For 10 films that contain carbon we calculated the density of states near the Fermi level, work function and surface energy with PBE in the unnamed plane-wave code, and the table collects the results.

```
crystal            crystal structure    film  DOS within 0.2 eV of the Fermi level (states/eV per atom)  work function (eV)  surface energy (J/m²)
Si4Ge4SnC(100)                  Imm2   5.7 Å                                                      0.333                4.52                  0.788
ZrTiC2(110)                   P4/mmm  20.5 Å                                                      0.142                4.03                  1.440
HfNbAlC(11-20)                 P-3m1   4.8 Å                                                      0.667                3.71                  2.362
Ti2AlC(11-20)               P6_3/mmc   7.7 Å                                                      0.836                3.19                  2.436
Ti3NbAl2C2(11-20)               P3m1   7.7 Å                                                      0.701                3.29                  2.486
TaNbCN(11-20)                    R3m   4.7 Å                                                      0.630                4.11                  2.790
TiNb3C2N2(11-20)               P-6m2   4.6 Å                                                      0.824                3.80                  2.816
Nb4V2C3(110)                    C2/m   6.0 Å                                                      0.926                3.23                  3.021
TaVC2(11-20)                    R-3m   4.6 Å                                                      0.616                4.16                  3.266
Ti3WC4(11-20)                   R-3m   4.6 Å                                                      0.547                4.12                  3.417
```

As a rough pattern, crystals with a larger work function tend to have a lower density of states near the Fermi level, though not every pair follows it. TaVC2(11-20) and ZrTiC2(110) go against the trend. TaVC2(11-20) has the larger work function of the two (4.16 eV versus 4.03 eV), but its density of states near the Fermi level of 0.616 states/eV per atom is higher than the 0.142 states/eV per atom we get for ZrTiC2(110). The work function is largest for Si4Ge4SnC(100) (4.52 eV) and smallest for Ti2AlC(11-20) (3.19 eV).